Calculated maximum atomic spin moment and change in volume per atom of titanium-doped crystals

Listed are 11 titanium-doped crystals with their maximum atomic spin moment and change in volume per atom, as calculated with PBE in VASP.

| crystal | crystal structure | defect | max. spin moment of an atom (μB) | change in volume (%) |
|---|---|---|---|---|
| YTaO4 | P2/c | Ti-doped, cell of 24 atoms | 0.1 | -1.151 |
| KLiNb2O6 | R3 | Ti-doped, cell of 30 atoms | 0.1 | -0.711 |
| Fe3Re | P6_3/mmc | Ti-doped, cell of 24 atoms | 0.3 | 0.532 |
| AlGa3Sb4 | R3m | Ti-doped, cell of 32 atoms | 0.7 | 0.540 |
| La2O3 | Ia-3 | Ti-doped, cell of 40 atoms | 0.8 | -2.947 |
| ScAlMgO4 | R3m | Ti-doped, +0.5% biaxial strain in the (0001) plane, cell of 28 atoms | 0.8 | 1.305 |
| LuYO3 | P3m1 | Ti-doped, cell of 30 atoms | 0.8 | -0.516 |
| ScAl3O6 | R3 | Ti-doped, cell of 40 atoms | 0.9 | -0.430 |
| Cs2AgBiCl6 | Fm-3m | Ti-doped, cell of 40 atoms | 0.9 | -2.647 |
| LaYAl2O6 | R32 | Ti-doped, cell of 40 atoms | 0.9 | -0.557 |
| NaMnO2 | C2/m | Ti-doped, cell of 32 atoms | 3.7 | -0.777 |

Across the table, maximum atomic spin moment does not follow change in volume per atom in any evident way.